Crystals that contain manganese: net spin moment per atom, degree of spin polarisation near the Fermi level and density of states near the Fermi level

Calculations with LDA in VASP were performed for 9 crystals that contain manganese, and the resulting net spin moment per atom, degree of spin polarisation near the Fermi level and density of states near the Fermi level are collected in the table below. The crystal structures had been relaxed with PBEsol before these calculations. It should be noted that the mean atomic mass is taken from the formula rather than from the calculations.

| crystal | net moment per atom (μB) | mean atomic mass (u) | degree of spin polarisation (%) | DOS within 0.2 eV of the Fermi level (states/eV per atom) |
|---|---|---|---|---|
| Mn3Fe5 (Cmm2) | 1.5 | 55.5 | 34.0 | 1.409 |
| MnFe2Si (Heusler) | 0.7 | 48.7 | 95.8 | 1.041 |
| Ba2MnFeO6 (P4/mmm) | 0.6 | 48.1 | 44.4 | 0.425 |
| MnFe4Co3 (Im-3m) | 2.1 | 56.9 | 0.5 | 1.032 |
| HfMnSi2 (Pmn2_1) | 0.2 | 72.4 | 43.1 | 0.453 |
| MnGe (P2_13) | 0.5 | 63.8 | 16.5 | 0.999 |
| MnFeCo4Ni2 (P3m1) | 1.0 | 58.0 | 17.9 | 1.301 |
| NbMnSi2 (Pmn2_1) | 0.2 | 51.0 | 1.0 | 0.645 |
| Mn3Zn4Au (Cmmm) | 1.0 | 77.9 | 41.8 | 0.684 |

Crystals with a larger net spin moment per atom mostly have a higher density of states near the Fermi level as well. This does not hold for Ba2MnFeO6 and NbMnSi2. The net spin moment per atom of Ba2MnFeO6 is larger (0.6 μB against 0.2 μB), but its density of states near the Fermi level is lower (0.425 states/eV per atom against 0.645 states/eV per atom). Taken together, the 3 crystals that contain silicon give a mean net spin moment per atom of 0.4 μB, the remaining ones a mean of 1.1 μB.